The table covers 7 crystals that contain oxygen. Its columns give the linear thermal expansion coefficient at 300 K and heat capacity at 300 K. Every value comes from a calculation with PET-OMAD-S in UPET.

\begin{tabular}{lrr}
\hline
crystal & linear thermal expansion at 300 K (×10⁻⁶/K) & isobaric heat capacity at 300 K (J/(K·mol of atoms)) \\
\hline
ZrHfSi2O8 (I-4m2) & 2.7 & 16.9 \\
YAsO4 (I4\_1/amd) & 4.0 & 18.7 \\
MgO (rock salt) & 11.0 & 19.0 \\
MgZnO2 (Cm) & 3.4 & 19.4 \\
Li2TaNbO6 (R3) & 11.1 & 19.4 \\
NaLiNb2O6 (R3) & 20.2 & 19.9 \\
BaO (NiAs type) & 16.7 & 23.9 \\
\hline
\end{tabular}

Where the linear thermal expansion coefficient at 300 K is larger, the heat capacity at 300 K is mostly higher too. MgO is an exception. Its linear thermal expansion coefficient at 300 K is larger than that of MgZnO2, 11.0 ×10⁻⁶/K against 3.4 ×10⁻⁶/K. Yet its heat capacity at 300 K is lower, 19.0 J/(K·mol of atoms) against 19.4 J/(K·mol of atoms). In linear thermal expansion coefficient at 300 K, NaLiNb2O6 leads the table with 20.2 ×10⁻⁶/K. ZrHfSi2O8 comes last with 2.7 ×10⁻⁶/K.

These calculations do not tell whether each crystal can be made. Some of them are only hypothetical.